Calculated lattice parameter b, lattice parameter c and density of crystals of space group P1

Listed here are 7 crystals of space group P1 together with their lattice parameter b, lattice parameter c and density, which were computed with BEEF-vdW using VASP. The mean atomic mass is fixed by the formula of each crystal and is therefore not a calculated quantity.

```
crystal,b (Å),c (Å),mean atomic mass (u),density (g/cm³)
Ga2CuAgTe2SeS,6.1213,7.2035,84.64,5.3
Hg2GeSnAsP3,6.0181,7.1531,95.05,6.1
ZnCu2GeTe2Se2,5.9348,7.1966,84.78,5.4
Ta3VO10,5.5729,6.7882,53.84,7.4
TaV3O10,5.4939,6.5831,35.27,5.2
Zr3HfO8,5.2398,5.3860,48.35,6.7
ZrHf3O8,5.2113,5.3568,62.89,8.8
```

The lattice parameter b is largest for Ga2CuAgTe2SeS, at 6.1213 Å, and smallest for ZrHf3O8, at 5.2113 Å. The lattice parameter b and the lattice parameter c tend to rise together: where the lattice parameter b is larger, the lattice parameter c is mostly larger too. Hg2GeSnAsP3 and ZnCu2GeTe2Se2 go against this: Hg2GeSnAsP3 has the larger lattice parameter b of the two (6.0181 Å against 5.9348 Å), yet its lattice parameter c is smaller (7.1531 Å against 7.1966 Å).